## Minimum direct gap and ionisation energy of films with (110) faces

For 6 films with (110) faces, we worked out the minimum direct gap and ionisation energy. The method was PBEsol+D3, and the program was SIESTA. The table shows the values. The relaxation of the structures was done beforehand, with PBE.

| crystal | crystal structure | film | minimum direct gap (eV) | ionisation energy (eV) |
|---|---|---|---|---|
| AlN(110) | zinc blende | 6.2 Å | 2.7 | 5.8 |
| Ga2InP3(110) | Cmc2_1 | 3.9 Å | 2.3 | 5.6 |
| InP(110) | zinc blende | 4.2 Å | 2.1 | 5.4 |
| SiC(110) | zinc blende | 9.3 Å, H-capped | 1.9 | 5.1 |
| AlAs(110) | zinc blende | 10.1 Å | 1.2 | 5.3 |
| AlSb(110) | zinc blende | 11.0 Å | 1.2 | 4.7 |

Crystals with a larger minimum direct gap mostly have a higher ionisation energy as well. This is a trend, not a strict rule. The trend does not hold for SiC(110) and AlAs(110). SiC(110) has a minimum direct gap of 1.9 eV and AlAs(110) one of 1.2 eV. Still, the ionisation energy of SiC(110) is lower: 5.1 eV against 5.3 eV.